# Electron affinity and mean nearest-neighbour distance computed for films that contain hafnium

We used GPAW with PBE to calculate the electron affinity and mean nearest-neighbour distance of 12 films that contain hafnium, and the table summarizes what came out.

<table>
<tr><th>crystal</th><th>crystal structure</th><th>film</th><th>electron affinity (eV)</th><th>mean nearest-neighbour distance (Å)</th></tr>
<tr><td>HfO2(100)</td><td>P4_2/nmc</td><td>5.4 Å</td><td>2.19</td><td>2.0836</td></tr>
<tr><td>HfSiO4(010)</td><td>Cmmm</td><td>6.6 Å</td><td>5.14</td><td>1.8467</td></tr>
<tr><td>HfTiS4(010)</td><td>Pc</td><td>17.9 Å</td><td>5.43</td><td>2.4166</td></tr>
<tr><td>HfGeTe4(110)</td><td>Cmc2_1</td><td>3.8 Å</td><td>3.77</td><td>2.6951</td></tr>
<tr><td>ZrHf2TiO8(010)</td><td>Cmm2</td><td>10.2 Å</td><td>5.35</td><td>1.9948</td></tr>
<tr><td>HfSiC2(11-20)</td><td>R3m</td><td>5.0 Å</td><td>3.62</td><td>1.9365</td></tr>
<tr><td>ZrHfO4(100)</td><td>I-4m2</td><td>8.0 Å</td><td>2.79</td><td>2.0041</td></tr>
<tr><td>ZrHfSe4(010)</td><td>P2_1/m</td><td>5.9 Å</td><td>4.41</td><td>2.6044</td></tr>
<tr><td>HfSnO4(001)</td><td>P2/c</td><td>10.6 Å</td><td>3.76</td><td>2.0654</td></tr>
<tr><td>BaHfCCl(11-20)</td><td>R3m</td><td>7.1 Å</td><td>1.79</td><td>2.3785</td></tr>
<tr><td>Sr2ZrHfO6(001)</td><td>P2_1/c</td><td>5.9 Å</td><td>1.79</td><td>2.0915</td></tr>
<tr><td>CaHfPN(11-20)</td><td>R3m</td><td>5.3 Å</td><td>2.81</td><td>2.2618</td></tr>
</table>

We see no clear connection between the electron affinity and the mean nearest-neighbour distance among these crystals. A similar electron affinity, 3.77 eV for HfGeTe4(110) and 3.76 eV for HfSnO4(001), does not mean a similar mean nearest-neighbour distance here: the values are 2.6951 Å and 2.0654 Å.